**Shear modulus and transverse speed of sound across crystals of four elements**

The table below lists shear modulus and transverse speed of sound for 11 crystals of four elements. These are calculated values, obtained with PET-MAD-S 1.6 using UPET 0.3.1. Keep in mind that the average atomic mass is simply worked out from the formula and involves no calculation of the crystal.

| crystal | shear modulus (GPa) | transverse speed of sound (km/s) | mean atomic mass (u) |
|---|---|---|---|
| Hf2TiCN2 (Pm) | 161.40 | 3.841 | 74.15 |
| Zr4HfCN4 (R3m) | 141.68 | 4.137 | 61.14 |
| Ti3VWSi3 (P6_322) | 105.53 | 4.016 | 57.83 |
| TiWMo2Ge8 (Pm) | 102.15 | 3.407 | 83.72 |
| Mg4SiGe3N8 (P1) | 97.43 | 4.862 | 28.45 |
| Al2Ga2SbP3 (Amm2) | 39.65 | 3.241 | 51.01 |
| AlGa3Sb2N2 (Cm) | 39.12 | 2.610 | 63.46 |
| Mg2CuAuF6 (Fm-3m) | 38.85 | 2.557 | 42.31 |
| Li4La4SiGe5 (Cm) | 38.74 | 2.695 | 69.62 |
| Zn3Cd2PbSe6 (Cm) | 17.62 | 1.736 | 91.83 |
| CsRe2BiO8 (P-3m1) | 5.72 | 1.052 | 70.19 |

On the whole, the shear modulus rises along with the transverse speed of sound: where the transverse speed of sound is higher, the shear modulus is usually higher too. The trend does not hold everywhere. Mg4SiGe3N8 has a higher transverse speed of sound than Hf2TiCN2 (4.862 km/s vs. 3.841 km/s), and still its shear modulus (97.43 GPa) is lower than that of Hf2TiCN2 (161.40 GPa). At the top end of the transverse speed of sound column sits Mg4SiGe3N8 with 4.862 km/s. At the bottom end sits CsRe2BiO8 with 1.052 km/s. Averaged over the 4 entries that contain nitrogen, the transverse speed of sound is 3.862 km/s, compared with 2.672 km/s for the remaining ones.